Here we look at 17 crystals of space group R-3m. For each one, the table gives the elastic constant C13, transverse speed of sound, volume per atom and elastic constant C44 as calculated with MACE-MPA-0 using MACE 0.3.16.

| crystal | C13 (GPa) | transverse speed of sound (km/s) | volume per atom (Å³) | C44 (GPa) |
|---|---|---|---|---|
| TiCrC2 | 182 | 5.389 | 8.9 | 198.1 |
| Zr2FePt3 | 124 | 2.537 | 17.1 | 66.5 |
| HfVO4 | 214 | 3.330 | 10.1 | 140.3 |
| CsIBr2 | 4 | 0.962 | 42.8 | 2.6 |
| GaAlN2 | 83 | 4.772 | 9.1 | 103.1 |
| Cs4SeS | 12 | 1.551 | 48.5 | 8.9 |
| LiGa4Fe6 | 50 | 2.668 | 13.4 | 37.8 |
| Ti3N2 | 102 | 3.846 | 11.2 | 31.0 |
| LuZrN2 | 107 | 4.083 | 12.6 | 164.9 |
| Zr4MoN5 | 184 | 3.687 | 11.9 | 129.0 |
| Cu4Pt | 96 | 2.284 | 13.0 | 49.8 |
| CeTiS2 | 73 | 2.735 | 18.7 | 76.2 |
| Zr2Hf2GeO10 | 198 | 3.350 | 10.8 | 165.2 |
| TiTaB2 | 175 | 3.935 | 11.8 | 180.5 |
| LuYCu6 | 53 | 1.902 | 17.0 | 29.3 |
| AlIn3N4 | 101 | 3.630 | 11.8 | 99.6 |
| LuSiO | 82 | 3.260 | 16.1 | 85.1 |

Among these crystals, TiCrC2 has the highest elastic constant C44 (198.1 GPa). The lowest value, 2.6 GPa, is found for CsIBr2. One trend stands out: when the elastic constant C13 is higher, the elastic constant C44 is in most cases higher too. Exceptions do occur, such as Zr2FePt3 compared with GaAlN2. With 124 GPa against 83 GPa, Zr2FePt3 has the higher elastic constant C13, but its elastic constant C44 (66.5 GPa) is lower than that of GaAlN2 (103.1 GPa).